# Defect formation energy and density of states near the Fermi level across a set of point defects in crystals that contain silicon

For 8 point defects in crystals that contain silicon, the table gives the defect formation energy and density of states near the Fermi level obtained from LDA calculations in Quantum ESPRESSO 7.5.

| crystal | crystal structure | defect | defect formation energy (eV) | DOS within 0.4 eV of the Fermi level (states/eV per atom) |
|---|---|---|---|---|
| SiGe2Sn | R3m | Ge-on-Si antisite (site 1 of 2), cell of 32 atoms | −0.117 | 0.1 |
| La3Si3Sb | P-6m2 | Si-on-Sb antisite, cell of 28 atoms | −0.050 | 0.5 |
| NiPtSi2 | P4mm | Ni-on-Pt antisite, cell of 32 atoms | 0.296 | 0.3 |
| LaTi3Si4 | Pm | Si vacancy (site 2 of 4), cell of 31 atoms | 1.110 | 0.7 |
| ZnSiAsP | R3m | As-on-Zn antisite, cell of 28 atoms | 1.983 | 0.2 |
| Co2NiSi6 | P-3m1 | Ni vacancy, cell of 35 atoms | 2.675 | 0.3 |
| Ti3V2Si3 | P6_3/mcm | V vacancy, cell of 31 atoms | 2.877 | 0.7 |
| Si5Ge2C3 | R3m | C-on-Si antisite (site 5 of 5), cell of 30 atoms | 4.305 | 0.2 |

The highest defect formation energy in the table belongs to the C-on-Si antisite in Si5Ge2C3 (4.305 eV), the lowest to the Ge-on-Si antisite in SiGe2Sn (−0.117 eV). Across this set, the defect formation energy does not follow the density of states near the Fermi level in any clear way. The defects are neutral, and their energies are for atoms exchanged with the pure elements.